Crystals that contain lead compared by elastic constant C13, maximum zone-centre phonon frequency without LO shift and bulk modulus

This table holds calculated values of elastic constant C13, maximum zone-centre phonon frequency without LO shift and bulk modulus for 9 crystals that contain lead. The calculations used SevenNet-l3i5 and were run in SevenNet 0.13.0.

| crystal | structure | C13 (GPa) | max. phonon at Γ, no LO shift (cm⁻¹) | bulk modulus (GPa) |
|---|---|---|---|---|
| Zn2GePbO6 | R3 | 103.2 | 591.0 | 159.8 |
| NaYPb2O6 | P4/mmm | 72.2 | 598.1 | 114.0 |
| Si7Ge4PbC4 | P3m1 | 69.7 | 809.5 | 78.6 |
| HfSnPb2O6 | R3m | 69.1 | 748.6 | 118.9 |
| ZnPbSb4O12 | P-31m | 53.9 | 642.7 | 101.0 |
| SrPbSb4O12 | P-31m | 47.6 | 645.0 | 90.4 |
| SiGePbC | R3m | 34.4 | 783.4 | 77.3 |
| Si3Pb4C | P3m1 | 34.0 | 444.4 | 46.8 |
| PbSb2O6 | R3 | 19.8 | 656.8 | 35.6 |

Crystals with a higher elastic constant C13 mostly have a higher bulk modulus as well. Si7Ge4PbC4 and ZnPbSb4O12 go against this tendency. Si7Ge4PbC4 has the higher elastic constant C13 (69.7 GPa against 53.9 GPa), yet its bulk modulus, 78.6 GPa, is lower than that of ZnPbSb4O12, 101.0 GPa.

Of all entries, Zn2GePbO6 has the highest bulk modulus, 159.8 GPa, and PbSb2O6 the lowest, 35.6 GPa. Among the 6 crystals that contain oxygen, the bulk modulus averages 103.3 GPa. Outside this group the average is 67.6 GPa.